# Calculated lattice parameter a, maximum zone-centre phonon frequency without LO shift and band gap of crystals of space group P-6m2 that contain selenium

Given below: lattice parameter a, maximum zone-centre phonon frequency without LO shift and band gap of 9 crystals of space group P-6m2 that contain selenium. All values were calculated with PBE, using GPAW.

```
crystal   a (Å)  max. phonon at Γ, no LO shift (cm⁻¹)  band gap (eV)
ZrTaSe2   3.362                                282.11          0.000
TaCdSe2   3.425                                268.95          0.000
TaPbSe2   3.479                                269.82          0.000
Pd2TeSe   4.057                                173.95          0.000
Mg3Te2Se  4.075                                310.24          0.527
Ca3Te2Se  4.347                                246.74          1.671
Sc2Te2Se  4.353                                298.32          0.000
La2Se2S   4.637                                305.14          1.286
Ba3Te2Se  4.813                                135.09          1.834
```

The maximum zone-centre phonon frequency without LO shift is highest for Mg3Te2Se (310.24 cm⁻¹) and lowest for Ba3Te2Se (135.09 cm⁻¹). Sorting by band gap gives no clear order in the maximum zone-centre phonon frequency without LO shift.